Here we collect the density and volume per atom of 13 crystals that contain hafnium. The values come from calculations with PBE, run in the unnamed plane-wave code. The mean atomic mass is set by the formula of each crystal. The calculations do not affect it.

```
crystal,structure,density (g/cm³),mean atomic mass (u),volume per atom (Å³)
LuHfF,P-6m2,8.45,124.2,24.4
HfNb2O5,Cmcm,6.83,55.5,13.5
SrHf,zinc blende,4.92,133.1,45.0
HfN,Fmmm,6.77,96.2,23.6
HfB4,I4/mmm,5.59,44.3,13.2
HfWSi3,Pmmn,8.80,89.3,16.9
NaHf3NbBi3,Pm-3m,10.04,159.8,26.4
Hf3H4,Pmmm,9.38,77.1,13.6
HfWS4,P6/mmm,5.31,81.8,25.6
Ce3HfO8,P4/mmm,7.78,60.6,12.9
ZrHf2Ge3,Cmcm,9.90,111.0,18.6
HfGe3,Cu3Au type,8.95,99.1,18.4
HfMoTe6,P312,7.28,130.0,29.7
```

The volume per atom is largest for SrHf, at 45.0 Å³. It is smallest for Ce3HfO8, at 12.9 Å³. There is a trend between the volume per atom and the mean atomic mass. Crystals with a larger volume per atom mostly show a higher mean atomic mass. HfWS4 and ZrHf2Ge3 break the pattern. The volume per atom is 25.6 Å³ for HfWS4 and 18.6 Å³ for ZrHf2Ge3. The mean atomic mass is 81.8 u for HfWS4 and 111.0 u for ZrHf2Ge3, so that of HfWS4 is lower.